**Table of crystals of space group I4/mmm that contain nitrogen with their density of states near the Fermi level and volume per atom**

For 10 crystals of space group I4/mmm that contain nitrogen, the table gives density of states near the Fermi level and volume per atom. Everything in it was computed with PBEsol in VASP.

| crystal | DOS within 0.2 eV of the Fermi level (states/eV per atom) | volume per atom (Å³) |
|---|---|---|
| Sr2CaN2 | 0.672 | 21.67 |
| Sc2Ga2As3N | 0.191 | 17.50 |
| NiPb2N2 | 0.756 | 16.74 |
| ZnN2 | 0.560 | 16.69 |
| ZrHf3C2N2 | 0.223 | 11.89 |
| Hf2VN3 | 0.495 | 10.61 |
| TaNb2N3 | 0.449 | 10.51 |
| HfSi2N3 | 0.444 | 10.35 |
| Nb2MoN3 | 0.554 | 10.31 |
| ZrV2N3 | 0.660 | 9.84 |

The volume per atom and the density of states near the Fermi level don't appear to be related in any obvious way here. Averaged over the 3 crystals that contain hafnium, the volume per atom is 10.95 Å³, compared with 14.75 Å³ for the others.